The bulk modulus, lattice parameter c and volume per atom of 6 crystals of space group P31m are given in the table below. None of these values is measured: each was calculated with EAM in LAMMPS.

<table>
<tr><th>crystal</th><th>bulk modulus (GPa)</th><th>c (Å)</th><th>volume per atom (Å³)</th></tr>
<tr><td>Fe3Co3Ni2Pd</td><td>150.5</td><td>6.241</td><td>11.695</td></tr>
<tr><td>Fe3Co3NiPd2</td><td>153.7</td><td>6.311</td><td>12.217</td></tr>
<tr><td>Fe2Co3Ni3Pd</td><td>156.6</td><td>6.227</td><td>11.650</td></tr>
<tr><td>FeCo3Ni3Pd5</td><td>158.9</td><td>8.556</td><td>12.926</td></tr>
<tr><td>FeCoNiPd</td><td>151.8</td><td>8.454</td><td>12.294</td></tr>
<tr><td>FeCo3Ni3Pd2</td><td>157.8</td><td>6.286</td><td>12.109</td></tr>
</table>

Without exception, the crystals fall in the same order whether they are ranked by volume per atom or by lattice parameter c. The volume per atom ranges from 11.650 Å³ for Fe2Co3Ni3Pd up to 12.926 Å³ for FeCo3Ni3Pd5.